# Distance to the site's neighbours, density of states near the Fermi level and change in volume per atom of point defects in crystals that contain hafnium

For 14 point defects in crystals that contain hafnium, we calculated the distance to the site's neighbours, density of states near the Fermi level and change in volume per atom. The calculations used r2SCAN and were carried out in VASP 6.6.1.

```
crystal,crystal structure,defect,mean distance to neighbours (Å),DOS within 0.4 eV of the Fermi level (states/eV per atom),change in volume (%)
ZrHfAl4C5,R3m,20% N,2.043,0.079,-2.695
HfRuP,P-62m,"B-doped, cell of 27 atoms",2.527,0.420,-1.054
ZrHf4N5,I4/mmm,10% O,2.287,0.311,-0.055
Hf3CN2,P-3m1,"O-doped, cell of 24 atoms",2.345,0.255,0.100
Hf2TiIrSi4,Pm,12.5% Zr,2.666,0.433,0.322
HfNi2Si2,I4/mmm,25% Cu,2.295,0.409,1.133
ZrHf5N6,P2/m,16.7% C,2.258,0.264,1.387
HfTiN,Cmmm,12.5% Pb,2.525,0.482,2.000
Hf4CN2,I-4m2,"Cl-doped, cell of 35 atoms",2.488,0.448,2.705
Hf2S,P6_3/mmc,"Te-doped, cell of 24 atoms",2.781,0.428,2.825
Hf2TiCN2,P3m1,"S-doped, cell of 24 atoms",2.411,0.296,3.407
Zr3HfNb2N6,P-6m2,16.7% Sn,2.797,0.316,3.856
HfB2,P6/mmm,"Se-doped, cell of 24 atoms",2.078,0.231,5.180
Li2HfVO4,P4/mmm,25% Ag,2.297,0.160,5.632
```

Crystals with a larger distance to the site's neighbours tend to have a higher density of states near the Fermi level as well. Zr3HfNb2N6 with 16.7% Sn and Cl-doped Hf4CN2 go against this tendency. Zr3HfNb2N6 with 16.7% Sn has the larger distance to the site's neighbours, 2.797 Å against 2.488 Å. Yet its density of states near the Fermi level is lower, 0.316 states/eV per atom against 0.448 states/eV per atom. The distance to the site's neighbours of HfNi2Si2 with 25% Cu is 2.295 Å, and that of Li2HfVO4 with 25% Ag is 2.297 Å. These are nearly the same. The density of states near the Fermi level, 0.409 states/eV per atom against 0.160 states/eV per atom, is clearly not. At the top of the density of states near the Fermi level scale sits HfTiN with 12.5% Pb, with 0.482 states/eV per atom. At the bottom sits ZrHfAl4C5 with 20% N, with 0.079 states/eV per atom. On average, the density of states near the Fermi level is 0.242 states/eV per atom for the 4 crystals that contain zirconium. For the rest, it is 0.356 states/eV per atom.